### Crystals of three elements: minimum direct gap, effective electron mass and effective hole mass

The table lists minimum direct gap, effective electron mass and effective hole mass for 16 crystals of three elements, calculated with r2SCAN in the unnamed plane-wave code. Atomic positions and cell parameters were taken from a preceding PBEsol relaxation. Unlike the other quantities, the mean atomic mass requires no calculation of the crystal. It is fixed by the formula.

<table>
<tr><th>crystal</th><th>minimum direct gap (eV)</th><th>electron mass (mₑ)</th><th>hole mass (mₑ)</th><th>mean atomic mass (u)</th></tr>
<tr><td>TaCu3S4 (P-43m)</td><td>2.5</td><td>1.201</td><td>0.789</td><td>62.48</td></tr>
<tr><td>Zr4SO7 (Pmm2)</td><td>2.1</td><td>0.918</td><td>1.194</td><td>42.41</td></tr>
<tr><td>Sc3InN4 (C2/m)</td><td>1.8</td><td>0.474</td><td>0.666</td><td>38.21</td></tr>
<tr><td>ZrHf3Se8 (Amm2)</td><td>0.6</td><td>0.473</td><td>0.299</td><td>104.87</td></tr>
<tr><td>Hf3Si3N8 (P-6)</td><td>2.8</td><td>0.441</td><td>3.456</td><td>52.27</td></tr>
<tr><td>Al4SnO8 (C2/m)</td><td>4.4</td><td>0.427</td><td>4.243</td><td>27.28</td></tr>
<tr><td>Sc4InN5 (C2/m)</td><td>1.7</td><td>0.420</td><td>0.551</td><td>36.47</td></tr>
<tr><td>AlGa4P5 (R3m)</td><td>2.2</td><td>0.413</td><td>0.254</td><td>46.07</td></tr>
<tr><td>Ba2PbAs2 (Cmc2_1)</td><td>0.8</td><td>0.371</td><td>0.295</td><td>126.34</td></tr>
<tr><td>LuGaO3 (C2/m)</td><td>3.4</td><td>0.364</td><td>1.288</td><td>58.54</td></tr>
<tr><td>GaAlP2 (Pmc2_1)</td><td>1.9</td><td>0.311</td><td>0.369</td><td>39.66</td></tr>
<tr><td>Si5SnC6 (Cm)</td><td>1.5</td><td>0.300</td><td>0.524</td><td>27.60</td></tr>
<tr><td>Hf2Pb3S7 (I4/mmm)</td><td>1.5</td><td>0.295</td><td>0.872</td><td>100.25</td></tr>
<tr><td>Zn3TeO6 (R3)</td><td>1.9</td><td>0.258</td><td>1.907</td><td>41.97</td></tr>
<tr><td>MgZn4O5 (R3m)</td><td>1.5</td><td>0.226</td><td>0.715</td><td>36.58</td></tr>
<tr><td>ZnPb6Se7 (R-3m)</td><td>0.5</td><td>0.226</td><td>0.123</td><td>132.96</td></tr>
</table>

In general, where the effective hole mass is larger, the minimum direct gap is larger too. Compare Hf2Pb3S7 (effective hole mass 0.872 mₑ, minimum direct gap 1.5 eV) with AlGa4P5 (effective hole mass 0.254 mₑ, minimum direct gap 2.2 eV). Here the crystal with the larger effective hole mass has the smaller minimum direct gap. Mean minimum direct gap: 0.9 eV for the 3 crystals that contain lead, 2.2 eV for the remaining crystals. The largest minimum direct gap in the table belongs to Al4SnO8 (4.4 eV), the smallest to ZnPb6Se7 (0.5 eV).